## Strontium vacancies: calculated defect formation energy and outward shift of the neighbours

Calculations with PBE in VASP 6.6.1 supply the defect formation energy and outward shift of the neighbours of the 7 strontium vacancies gathered in the following table.

| crystal | crystal structure | defect | defect formation energy (eV) | mean outward shift of neighbours (Å) |
|---|---|---|---|---|
| Sr5Si3 | I4/mcm | Sr vacancy (4-fold site), cell of 31 atoms | 0.676 | 0.14 |
| Sr2TiO4 | Fmmm | Sr vacancy, −2% biaxial strain in the (110) plane, cell of 34 atoms | 7.834 | 0.12 |
| BaSrMgWO6 | F-43m | Sr vacancy, cell of 39 atoms | 8.167 | 0.09 |
| Sr2SeS | P4/nmm | Sr vacancy (next to 1 S and 5 Se), cell of 31 atoms | 6.557 | 0.03 |
| Sr3Ti2O7 | I4/mmm | Sr vacancy (12-fold site), cell of 23 atoms | 8.587 | 0.03 |
| SrHfFe2O6 | R3 | Sr vacancy, cell of 39 atoms | 6.349 | 0.03 |
| SrNi2As2 | I4/mmm | Sr vacancy, cell of 24 atoms | 3.046 | 0.00 |

With 0.14 Å, the Sr vacancy in Sr5Si3 has the largest outward shift of the neighbours in the table, and the Sr vacancy in SrNi2As2 has the smallest, at 0.00 Å. Judging from this table, the defect formation energy says little about the outward shift of the neighbours.

The defects are neutral, and their energies are for atoms exchanged with the pure elements.